Computed densities of states near the Fermi level for crystals of three elements

I calculated the densities of states near the Fermi level of 10 crystals of three elements with PBE in GPAW, and the table below lists the results. All geometries come from an earlier relaxation with PBEsol. Unlike the other columns, the mean atomic mass is not computed but read off the formula.

| crystal | structure | DOS within 0.2 eV of the Fermi level (states/eV per atom) | mean atomic mass (u) |
|---|---|---|---|
| ScZrCu2 | P4/mmm | 1.1 | 65.8 |
| V2GeSn | Pmmm | 0.8 | 73.3 |
| NbMo3N4 | P-6m2 | 0.3 | 54.6 |
| VCr5C4 | P-3m1 | 0.9 | 35.9 |
| Pt4SiGe | P-6m2 | 0.5 | 146.8 |
| AuPd5Sn2 | Amm2 | 0.4 | 120.8 |
| PdPtTe2 | P2_1/m | 0.5 | 139.2 |
| Cu2GeSe3 | Imm2 | 0.1 | 72.8 |
| Co2RuSi3 | P4/mmm | 0.5 | 50.5 |
| CeMoSi | P4/nmm | 2.2 | 88.1 |

The density of states near the Fermi level does not follow the mean atomic mass in any obvious way here. The density of states near the Fermi level of CeMoSi, 2.2 states/eV per atom, is the highest density of states near the Fermi level here, while that of Cu2GeSe3, 0.1 states/eV per atom, is the lowest density of states near the Fermi level.